# Results for crystals that contain potassium: effective electron mass and band gap

Below are calculated values for 19 crystals that contain potassium. The table gives the effective electron mass and band gap, computed with WC in FLEUR. All structures come from an earlier relaxation with PBEsol. The mean atomic mass comes from the formula, not from the calculations.

```
crystal	structure	electron mass (mₑ)	mean atomic mass (u)	band gap (eV)
KNaPdH4	I-4m2	0.6	24.6	2.3
K2O	rutile	0.4	31.4	0.8
KCl	rock salt	0.4	37.3	5.2
CsK3F4	Pm-3m	0.5	40.8	5.2
KNbO2	P6_3/mmc	0.7	41.0	1.2
KSnF3	cubic perovskite	0.4	43.0	1.5
K2MgHfO4	C2/m	0.8	43.1	3.7
KCaZrTaO6	F-43m	0.5	44.7	2.7
K2TaNbO6	Fm-3m	0.4	44.8	1.8
RbKCd2F6	Fm-3m	0.4	46.3	3.0
KYS2	R-3m	0.5	48.0	2.2
RbKSn2O3	R-3m	0.3	58.6	0.9
K4IBr2Cl	I4/mmm	0.3	59.8	3.9
KCdP	P4/nmm	0.1	60.8	0.6
Cs3KF4	Pm-3m	0.4	64.2	5.3
KAuO2	P2_1/c	0.8	67.0	0.9
KPbCl3	cubic perovskite	0.2	70.5	1.8
K4I3Cl	Im-3m	0.3	71.6	3.5
RbK5I6	C2/m	0.3	86.9	3.9
```

Of all crystals in the table, Cs3KF4 has the largest band gap and KCdP the smallest. The data give no clear trend between the band gap and the effective electron mass. The 7 crystals that contain oxygen have a mean band gap of 1.7 eV. The others have a mean of 3.2 eV.